In the table, 8 crystals that contain aluminium appear with their net spin moment per atom and mean nearest-neighbour distance. Each value was calculated with PBEsol in GPAW. It should be kept in mind that calculations like these do not show whether all of these crystals can be made. Some exist only on paper.

| crystal | net moment per atom (μB) | mean nearest-neighbour distance (Å) |
|---|---|---|
| TiAl2BiO6 (R3) | 0.100 | 1.9518 |
| Mn4AlGaC2 (P-6m2) | 0.786 | 2.1086 |
| Ce2TiAlO6 (P4/mmm) | 0.300 | 2.0478 |
| MnAlAu2 (Heusler) | 0.958 | 2.7340 |
| AlFe2B2 (Cmmm) | 0.491 | 2.0011 |
| AlFe2Co (P4/mmm) | 1.365 | 2.4486 |
| AlRuBi2O6 (C2/m) | 0.073 | 1.9816 |
| AlCo2 (cubic Laves) | 0.816 | 2.4582 |

The largest mean nearest-neighbour distance in the table belonged to MnAlAu2, at 2.7340 Å, while TiAl2BiO6 had the smallest mean nearest-neighbour distance, at 1.9518 Å. The table showed a tendency for the net spin moment per atom to be larger in crystals whose mean nearest-neighbour distance was larger. For Ce2TiAlO6 compared with AlFe2B2, the tendency was reversed. The mean nearest-neighbour distance was 2.0478 Å against 2.0011 Å, while the net spin moment per atom was 0.300 μB against 0.491 μB, so Ce2TiAlO6 had the larger mean nearest-neighbour distance and still the smaller net spin moment per atom.